Titanium vacancies: maximum gap near the Fermi level, outward shift of the neighbours, maximum shift of a host atom and defect formation energy

The maximum gap near the Fermi level, outward shift of the neighbours, maximum shift of a host atom and defect formation energy listed here for 10 titanium vacancies are calculated values (PBEsol, VASP 6.6.1).

```json
[
  {"crystal": "TiZn2O4", "crystal structure": "P4_322", "defect": "Ti vacancy, cell of 27 atoms", "max. gap near the Fermi level (eV)": 2.01, "mean outward shift of neighbours (Å)": 0.3, "max. shift of a host atom (Å)": 0.4, "defect formation energy (eV)": 13.52},
  {"crystal": "BaTiO3", "crystal structure": "cubic perovskite", "defect": "Ti vacancy, cell of 34 atoms", "max. gap near the Fermi level (eV)": 2.44, "mean outward shift of neighbours (Å)": 0.2, "max. shift of a host atom (Å)": 0.2, "defect formation energy (eV)": 14.33},
  {"crystal": "TiNiSn", "crystal structure": "half-Heusler", "defect": "Ti vacancy, cell of 23 atoms", "max. gap near the Fermi level (eV)": 0.42, "mean outward shift of neighbours (Å)": 0.1, "max. shift of a host atom (Å)": 0.1, "defect formation energy (eV)": 3.95},
  {"crystal": "TiO2", "crystal structure": "rutile", "defect": "Ti vacancy, cell of 23 atoms", "max. gap near the Fermi level (eV)": 1.68, "mean outward shift of neighbours (Å)": 0.2, "max. shift of a host atom (Å)": 0.5, "defect formation energy (eV)": 15.09},
  {"crystal": "HfTiO4", "crystal structure": "Pc", "defect": "Ti vacancy, cell of 23 atoms", "max. gap near the Fermi level (eV)": 2.40, "mean outward shift of neighbours (Å)": 0.2, "max. shift of a host atom (Å)": 0.4, "defect formation energy (eV)": 15.34},
  {"crystal": "TiCoAs", "crystal structure": "half-Heusler", "defect": "Ti vacancy, cell of 23 atoms", "max. gap near the Fermi level (eV)": 0.58, "mean outward shift of neighbours (Å)": 0.0, "max. shift of a host atom (Å)": 0.0, "defect formation energy (eV)": 4.26},
  {"crystal": "SrCaTi2O6", "crystal structure": "I-42m", "defect": "Ti vacancy, cell of 39 atoms", "max. gap near the Fermi level (eV)": 1.97, "mean outward shift of neighbours (Å)": 0.1, "max. shift of a host atom (Å)": 0.2, "defect formation energy (eV)": 15.47},
  {"crystal": "ZrTi3O8", "crystal structure": "Cmmm", "defect": "Ti vacancy (site 2 of 2), cell of 23 atoms", "max. gap near the Fermi level (eV)": 2.12, "mean outward shift of neighbours (Å)": 0.2, "max. shift of a host atom (Å)": 0.3, "defect formation energy (eV)": 15.22},
  {"crystal": "Ti4Pt4SiGe3", "crystal structure": "Amm2", "defect": "Ti vacancy (site 2 of 3), cell of 23 atoms", "max. gap near the Fermi level (eV)": 0.39, "mean outward shift of neighbours (Å)": 0.0, "max. shift of a host atom (Å)": 0.0, "defect formation energy (eV)": 4.35},
  {"crystal": "Li2TiO3", "crystal structure": "Immm", "defect": "Ti vacancy, cell of 29 atoms", "max. gap near the Fermi level (eV)": 2.84, "mean outward shift of neighbours (Å)": 0.2, "max. shift of a host atom (Å)": 0.3, "defect formation energy (eV)": 14.73}
]
```

On the whole, the maximum shift of a host atom is larger for crystals whose outward shift of the neighbours is larger. Not every pair fits. Although the outward shift of the neighbours of the Ti vacancy in TiZn2O4 is larger than that of the Ti vacancy in TiO2 (0.3 Å, 0.2 Å), its maximum shift of a host atom, 0.4 Å, is smaller than the 0.5 Å of the Ti vacancy in TiO2. Averaged over the 7 crystals that contain oxygen, the maximum shift of a host atom is 0.3 Å, against 0.0 Å for the rest. Reference for defect energies: neutral defects, atoms exchanged with the pure elements.